The table lists the band gaps of 9 crystals of space group I4/m, calculated with r2SCAN in GPAW. All structures were relaxed with PBEsol before these calculations. The mean atomic mass is not a calculated result but follows from the formula.

```
crystal    mean atomic mass (u)  band gap (eV)
LuAu4                    192.57            0.0
TiAu4                    167.15            0.0
Ba4Sr                    127.39            0.0
In2Te5                   123.95            1.0
Ga2Te5                   111.06            1.0
Sr2ZnTeO6                 46.42            2.3
Sr2ZrTiO6                 41.03            3.2
Ba2CaWO6                  59.46            3.4
Sr2HfSnO6                 56.84            5.0
```

The band gap is mostly smaller where the mean atomic mass is higher, though not in every case. Ba2CaWO6 and Sr2ZnTeO6 run against this tendency: Ba2CaWO6 has the higher mean atomic mass (59.46 u against 46.42 u), yet its band gap is larger (3.4 eV against 2.3 eV). The 4 crystals that contain oxygen have a mean band gap of 3.5 eV, the others one of 0.4 eV.